## Overview of the calculated defect formation energy and gap between filled and empty levels of point defects in crystals that contain aluminium

The table lists the calculated defect formation energy and gap between filled and empty levels of 11 point defects in crystals that contain aluminium. All values were obtained with PBEsol in SIESTA 5.4.2.

| crystal | crystal structure | defect | defect formation energy (eV) | gap between filled and empty levels (eV) |
|---|---|---|---|---|
| AlN | zinc blende | H interstitial, cell of 33 atoms | 2.801 | 0.000 |
| AlBiO3 | R3c | H interstitial, cell of 41 atoms | 1.833 | 0.000 |
| InAlSb2 | Pmn2_1 | Sb-on-Al antisite, cell of 32 atoms | 1.562 | 0.133 |
| AlGaIn6N8 | P3m1 | In vacancy (site 2 of 2), cell of 31 atoms | 6.056 | 0.050 |
| Al3InO6 | R3 | Al-on-In antisite, cell of 40 atoms | -3.565 | 3.870 |
| Ga3AlN4 | P3m1 | Li interstitial, +3% biaxial strain in the (0001) plane, cell of 33 atoms | 2.538 | 0.000 |
| AlGaIn2O6 | P-6m2 | In-on-Ga antisite, cell of 40 atoms | 1.674 | 1.663 |
| Sc3AlN4 | Pmmm | Sc-on-Al antisite, +0.75% biaxial strain in the (100) plane, cell of 32 atoms | -2.053 | 0.092 |
| AlAuO2 | P6_3/mmc | H interstitial, cell of 33 atoms | 0.988 | 0.000 |
| ZnAlInO4 | Imma | Zn vacancy, cell of 27 atoms | 6.410 | 0.000 |
| AlIn3N4 | P-43m | Al-on-In antisite, cell of 32 atoms | -2.784 | 0.676 |

Among the crystals in the table, 6 contain indium. Their mean gap between filled and empty levels is 1.065 eV, while that of the others is 0.018 eV. In general, a higher defect formation energy is accompanied by a smaller gap between filled and empty levels. One deviation from the trend is found when the In vacancy in AlGaIn6N8 is compared with the H interstitial in AlBiO3: with a higher defect formation energy (6.056 eV against 1.833 eV), the In vacancy in AlGaIn6N8 nevertheless has a gap between filled and empty levels that is larger (0.050 eV against 0.000 eV). The defects are neutral, and their energies refer to atoms exchanged with the pure elements.